# Computed Debye temperature and formation energy of crystals of space group C2/m that contain tungsten

Here 12 crystals of space group C2/m that contain tungsten are listed with Debye temperature and formation energy. These values were calculated in MACE with MACE-MPA-0.

| crystal | elastic Debye temperature (K) | formation energy (eV/atom) |
|---|---|---|
| Zr5WN6 | 524.57 | -1.464 |
| Ta6WB7 | 572.51 | -0.618 |
| FeCoW4B4 | 574.32 | -0.460 |
| W2MoSi6 | 654.28 | -0.414 |
| WMo2N3 | 668.46 | -0.327 |
| ZrW5N6 | 385.78 | -0.311 |
| Ti2W3Si4 | 366.97 | -0.248 |
| WSiGe | 521.74 | -0.152 |
| NbW4Mo | 381.88 | -0.052 |
| VW2Ge6 | 453.77 | -0.050 |
| NiPtW2 | 277.81 | 0.044 |
| W6C5 | 368.88 | 0.109 |

In most pairs of crystals, the one with the higher formation energy has the lower Debye temperature. Compare WMo2N3 with Zr5WN6. The formation energy of WMo2N3 is higher: -0.327 eV/atom against -1.464 eV/atom. The Debye temperature of WMo2N3 is higher: 668.46 K against 524.57 K. Averaged over the 3 crystals that contain nitrogen, the formation energy is -0.701 eV/atom. Averaged over the others, it is -0.205 eV/atom. At 0.109 eV/atom, W6C5 has the highest formation energy in the table. At the other end stands Zr5WN6, with -1.464 eV/atom.